Calculated maximum shift of a host atom and outward shift of the neighbours for point defects in crystals that contain germanium

The following table gathers the maximum shift of a host atom and outward shift of the neighbours of 10 point defects in crystals that contain germanium. All values come from calculations with PBEsol, carried out in GPAW 26.7.0.

```
crystal   crystal structure                                                                              defect  max. shift of a host atom (Å)  mean outward shift of neighbours (Å)
SiGe4Sn                P3m1                                                 Ge-on-Si antisite, cell of 24 atoms                            0.0                                   0.0
SiGe2Sn                  Cm                                   Ge-on-Si antisite (site 3 of 3), cell of 36 atoms                            0.0                                   0.0
ZnGeN2                  R3m              Zn vacancy, −0.8% biaxial strain in the (0001) plane, cell of 27 atoms                            0.1                                   0.0
SrPtGe3                I4mm                                                        Sr vacancy, cell of 24 atoms                            0.1                                   0.0
Ge2Sn                 P-3m1                                  Sn-on-Ge antisite (next to 4 Ge), cell of 24 atoms                            0.1                                   0.1
GeSnO4                 Cmmm                                 O vacancy (next to 1 Ge and 2 Sn), cell of 23 atoms                            0.2                                  -0.1
W4Si5Ge3                 Pm                                    Si-on-W antisite (site 1 of 4), cell of 24 atoms                            0.2                                   0.0
Si2Ge3C                Imm2                                                         C vacancy, cell of 29 atoms                            0.4                                   0.0
SiGe2                  F222  Ge vacancy (next to 4 Si), −1% biaxial strain in the (110) plane, cell of 29 atoms                            0.5                                  -0.5
SiGe                   Iba2                                                        Si vacancy, cell of 31 atoms                            1.0                                  -0.4
```

We can see a general tendency here: where the maximum shift of a host atom is larger, the outward shift of the neighbours is mostly smaller. The tendency does not hold for the Sn-on-Ge antisite in Ge2Sn and the Ge-on-Si antisite in SiGe4Sn. With a larger maximum shift of a host atom (0.1 Å against 0.0 Å), the Sn-on-Ge antisite in Ge2Sn still has a larger outward shift of the neighbours (0.1 Å against 0.0 Å). The 4 crystals that contain tin have a mean maximum shift of a host atom of 0.1 Å, while the remaining ones average 0.4 Å.